For 10 crystals that contain tungsten I computed the mean nearest-neighbour distance and formation energy with optB86b-vdW in VASP, and the results are collected in the table below. The mean atomic mass does not depend on the calculations at all, as it is fixed by the formula.

```
crystal          mean nearest-neighbour distance (Å)  formation energy (eV/atom)  mean atomic mass (u)
ReW (CsCl type)                                2.716                        0.10                 185.0
ZrTaW (Imma)                                   2.859                       −0.07                 152.0
WTe2 (P6_3/mmc)                                2.736                       −0.05                 146.3
CoW2 (Fmmm)                                    2.549                        0.07                 142.2
TaWMoAs3 (P3m1)                                2.569                       −0.19                 114.3
WAsBr (P3m1)                                   2.607                        0.01                 112.9
NbW2CN2 (P3m1)                                 2.184                       −0.59                  83.4
V2W3C5 (P-6m2)                                 2.157                       −0.21                  71.3
TiWPC (P-6m2)                                  2.243                       −0.68                  68.7
AlWCN (P3m1)                                   1.963                       −0.33                  59.2
```

- Looking at the formation energy, the extremes are ReW at 0.10 eV/atom and TiWPC at −0.68 eV/atom.
- Crystals with a higher formation energy tend to have a higher mean atomic mass as well, though the trend is not strict.
- The trend breaks for CoW2 relative to ZrTaW, where a higher formation energy (0.07 eV/atom rather than −0.07 eV/atom) comes with a mean atomic mass that is lower, namely 142.2 u rather than 152.0 u.
- Taking only the 4 crystals that contain carbon, the average formation energy is −0.45 eV/atom, compared with −0.02 eV/atom for those that do not.